**Values of density, volume per atom and formation energy for crystals that contain tin**

Calculations with PBEsol in CP2K gave density, volume per atom and formation energy for 8 crystals that contain tin. The table collects the results. No calculation enters the mean atomic mass. It is fixed by the composition.

```
crystal,structure,density (g/cm³),volume per atom (Å³),formation energy (eV/atom),mean atomic mass (u)
GeSnPb6,P-42m,7.64,38.978,0.2764,179.3
Au3PdSn4,P2/m,10.80,22.538,-0.2349,146.5
Cd2AgSn,F-43m,8.53,21.963,0.1114,112.8
Sn9C,I-4,5.70,31.455,0.2752,108.0
PtSi2SnC2,Imm2,7.66,14.232,0.0388,65.7
Ti2SnPb3O9,Pmm2,8.10,13.386,-2.0458,65.3
ZrSiSnC,P3m1,5.41,19.183,0.6421,62.5
Ge3Sn2C7,P3m1,5.78,12.919,1.0611,44.9
```

The volume per atom ranges from 12.919 Å³ for Ge3Sn2C7 to 38.978 Å³ for GeSnPb6. In most pairs of crystals, the one with the higher mean atomic mass also has the larger volume per atom. Compare Au3PdSn4 with Sn9C. The mean atomic mass of Au3PdSn4 is higher: 146.5 u against 108.0 u. The volume per atom of Au3PdSn4 is smaller: 22.538 Å³ against 31.455 Å³.